This table gives calculated minimum direct gaps of 19 crystals of three elements. The calculations were done with TPSS in VASP. The geometries come from a prior relaxation with r2SCAN. The mean atomic mass is not a calculated result. It follows from the chemical formula.

| crystal | structure | mean atomic mass (u) | minimum direct gap (eV) |
|---|---|---|---|
| FeBO3 | R-3c | 23 | 0.94 |
| MgZnO2 | Cm | 30 | 1.88 |
| Sc5InN6 | C2/m | 35 | 0.57 |
| Y3ScO6 | Cmc2_1 | 41 | 3.91 |
| Sr2TiO4 | I4/mmm | 41 | 2.30 |
| CdTiO3 | I4/mcm | 42 | 1.89 |
| RbK2Cl3 | Immm | 45 | 5.62 |
| GeSn3O8 | Immm | 46 | 1.18 |
| HfP2S6 | Fdd2 | 48 | 2.52 |
| AlAgS2 | I-42d | 50 | 2.15 |
| TaNbO5 | Pmc2_1 | 51 | 2.82 |
| Hf3Si3N8 | Imm2 | 52 | 2.17 |
| Hf2GeO6 | C222 | 58 | 4.96 |
| GePb2O6 | C222 | 65 | 0.99 |
| Cd3SeS2 | Imm2 | 80 | 1.04 |
| CuBiS2 | R-3m | 84 | 0.90 |
| ZnIn2Se4 | I-4 | 87 | 1.18 |
| CsInI4 | Cmmm | 126 | 1.28 |
| TlCdI3 | Cmcm | 139 | 2.32 |

The table shows no clear relation between mean atomic mass and minimum direct gap. A mean minimum direct gap of 1.01 eV holds for the 3 crystals that contain indium. The rest average 2.35 eV. No crystal in the table exceeds the minimum direct gap of RbK2Cl3, 5.62 eV, and none falls below that of Sc5InN6, 0.57 eV.